This table gives the ionisation energy and minimum direct gap of 16 films that contain sodium. The values are results of calculations with HSE06@PBE in GPAW 26.7.0. The geometries were not relaxed with the same method. They had been relaxed with r2SCAN in advance.

| crystal | crystal structure | film | ionisation energy (eV) | minimum direct gap (eV) |
|---|---|---|---|---|
| NaTaN2(11-20) | R-3m | 4.7 Å | 4.32 | 1.727 |
| NaLaO2(11-20) | R-3m | 5.4 Å | 4.44 | 3.111 |
| NaLaTe2(10-10) | R-3m | 6.6 Å | 4.67 | 2.409 |
| NaSbO2(110) | C2/c | 9.2 Å | 4.74 | 2.808 |
| Na2PdC2(11-20) | P-3m1 | 6.7 Å | 4.84 | 1.581 |
| NaH(001) | rock salt | 16.8 Å | 4.92 | 4.722 |
| NaMgSb(101) | P4/nmm | 11.8 Å | 5.00 | 1.121 |
| BaNa2S2(11-20) | P-3m1 | 11.4 Å | 5.06 | 3.357 |
| Na2Se(110) | antifluorite | 14.5 Å | 5.26 | 2.933 |
| NaHO(010) | P2_1/m | 10.1 Å | 5.64 | 4.385 |
| Na2Be2O3(001) | P2_1/c | 7.4 Å | 5.96 | 4.639 |
| NaYS2(11-20) | R-3m | 3.9 Å | 6.30 | 4.170 |
| Na2PtH6(110) | Fm-3m | 7.7 Å | 6.93 | 4.778 |
| NaCNO(11-20) | R3m | 8.6 Å | 7.12 | 5.871 |
| RbNaF2(110) | P4/mmm | 10.6 Å | 7.20 | 6.421 |
| NaMgF3(001) | Pnma | 10.7 Å | 9.83 | 8.161 |

A trend is visible. Crystals with a higher ionisation energy mostly show a larger minimum direct gap. Not every pair follows this. NaMgSb(101) has an ionisation energy of 5.00 eV, and NaLaO2(11-20) one of 4.44 eV. The minimum direct gap of NaMgSb(101) is smaller, however, at 1.121 eV compared with 3.111 eV. Of all entries, NaMgF3(001) has the largest minimum direct gap (8.161 eV). At the other end stands NaMgSb(101), with 1.121 eV. Take NaH(001), with an ionisation energy of 4.92 eV, and NaMgSb(101), with 5.00 eV. The two are close. The minimum direct gap, at 4.722 eV and 1.121 eV, is not.